For 12 crystals that contain oxygen, the volume per atom, shear modulus, density and bulk modulus were calculated with PBEsol+U using SIESTA, and the results are collected in the table below.

\begin{tabular}{lrrrrr}
\hline
crystal & structure & volume per atom (Å³) & shear modulus (GPa) & density (g/cm³) & bulk modulus (GPa) \\
\hline
Li2MoSnO6 & R-3 & 10.70 & 79.6 & 5.038 & 135.2 \\
ZrGeO4 & I-4m2 & 12.70 & 49.4 & 4.964 & 171.2 \\
ScIn2Cu3O6 & P-3m1 & 13.47 & 34.9 & 5.764 & 132.6 \\
BaSrZrTiO6 & F-43m & 13.36 & 103.3 & 5.717 & 166.5 \\
TaSbO5 & Amm2 & 14.11 & 55.9 & 6.434 & 181.6 \\
GaInCu2O4 & P-3m1 & 12.52 & 34.8 & 6.227 & 139.7 \\
SrTiO3 & cubic perovskite & 12.10 & 117.5 & 5.038 & 175.8 \\
CaTiO3 & cubic perovskite & 11.63 & 109.5 & 3.881 & 179.6 \\
SnO & rock salt & 16.25 & 30.2 & 6.884 & 106.7 \\
SrCaTi2O6 & Fm-3m & 11.87 & 117.1 & 4.469 & 180.0 \\
NiO & R-3m & 9.08 & 116.5 & 6.831 & 225.7 \\
GaIn2Cu3O6 & P-3m1 & 12.96 & 34.3 & 6.255 & 134.2 \\
\hline
\end{tabular}

Among these crystals, the bulk modulus is highest for NiO (225.7 GPa) and lowest for SnO (106.7 GPa). As a general tendency, rather than a rule, the crystals with a higher shear modulus are also those with a higher bulk modulus. SrTiO3 departs from this tendency: its shear modulus is higher than that of TaSbO5 (117.5 GPa against 55.9 GPa), yet its bulk modulus is lower (175.8 GPa against 181.6 GPa). The mean bulk modulus is 135.5 GPa for the 3 crystals that contain indium and 169.1 GPa for those that do not. Although the shear modulus of SrTiO3 (117.5 GPa) is close to that of NiO (116.5 GPa), the two differ markedly in bulk modulus, with 175.8 GPa and 225.7 GPa.